Shear modulus and elastic constant C44 for a set of crystals of space group Pm-3m

The table lists the shear modulus and elastic constant C44 of 16 crystals of space group Pm-3m, calculated with PBEsol in VASP 6.6.1.

```
crystal  shear modulus (GPa)  C44 (GPa)
Ti3VC4                 200.7        185
Hf3VC4                 190.8        172
Sc3NbN4                183.7        169
Sc3ZrN4                177.1        170
Zr3VC4                 172.8        156
Mg3H3N                  72.7         75
Y3SnC                   67.5         60
Fe4N                    64.3         51
Ca3SiO                  54.1         53
La3AlN                  45.4         39
Ti3AlGe                 42.7         15
Sr3PN                   42.6         35
Sr3SiO                  41.2         39
La3AlP                  28.6         15
LuSc3N                  27.6         43
S                       18.8         11
```

Among the listed crystals, the elastic constant C44 is highest for Ti3VC4 (185 GPa) and lowest for S (11 GPa). Crystals with a higher shear modulus tend to have a higher elastic constant C44, although not without exception. An exception is Ti3AlGe: its shear modulus is higher than that of LuSc3N (42.7 GPa against 27.6 GPa), yet its elastic constant C44 is lower (15 GPa against 43 GPa). For Ti3VC4 185 GPa, Zr3VC4 156 GPa, Hf3VC4 172 GPa, the elastic constant C44 does not vary monotonically with the position of the exchanged element in its group.